**Minimum direct gaps of crystals of space group P-3m1 that contain nitrogen**

For 11 crystals of space group P-3m1 that contain nitrogen we calculated the minimum direct gaps with r2SCAN in VASP, and the results are gathered in the table below. These calculations start from structures that had already been relaxed with PBE. While the other values are calculated, the mean atomic mass is read off from the composition given by the formula.

```
crystal   minimum direct gap (eV)  mean atomic mass (u)
ScInBN3                       1.3                    35
YAl2N3                        1.9                    31
MgZn2N2                       0.6                    37
YScInN3                       1.4                    48
Li2HfN2                       3.1                    44
Sc2InN3                       2.5                    41
ScGaInN3                      1.6                    45
ScAlInN3                      1.9                    38
Sc2AlN3                       2.3                    26
Ca2HN                         2.1                    24
SrMg2N2                       2.3                    33
```

No clear trend links the minimum direct gap to the mean atomic mass in the data shown here.

Whether all of these crystals can be made is not something these calculations can answer, and some of them exist only on paper.